# Films that contain carbon: surface energy, work function and density of states near the Fermi level

The table that follows gathers 11 films that contain carbon together with their surface energy, work function and density of states near the Fermi level. The values are not measured but calculated, with PBEsol as implemented in VASP.

```
crystal,crystal structure,film,surface energy (J/m²),work function (eV),DOS within 0.2 eV of the Fermi level (states/eV per atom)
ZrTiCN(110),P4/mmm,9.0 Å,1.353,3.203,0.26
Y2MgC2(11-20),P-6m2,5.6 Å,1.342,3.283,0.55
Ti2NbCN2(001),Immm,18.3 Å,2.696,3.294,0.42
Hf4CN(010),Cmmm,15.1 Å,2.341,3.452,0.60
NbVC(11-20),P3m1,6.0 Å,3.423,3.473,0.96
YB2C2(101),P4/mbm,10.2 Å,2.116,3.526,0.21
V2C(010),Pbcn,11.4 Å,3.706,3.619,0.81
HfTa2C3(001),I4/mmm,13.5 Å,1.854,3.704,0.33
V2SiC(11-20),R-3m,7.2 Å,2.668,3.956,0.92
NbVCN(11-20),P3m1,5.8 Å,2.901,3.978,0.78
Si2GeC(11-20),R3m,10.0 Å,0.586,4.497,0.32
```

The work function ranges from 3.203 eV for ZrTiCN(110) to 4.497 eV for Si2GeC(11-20). Between density of states near the Fermi level and work function the table shows no evident connection.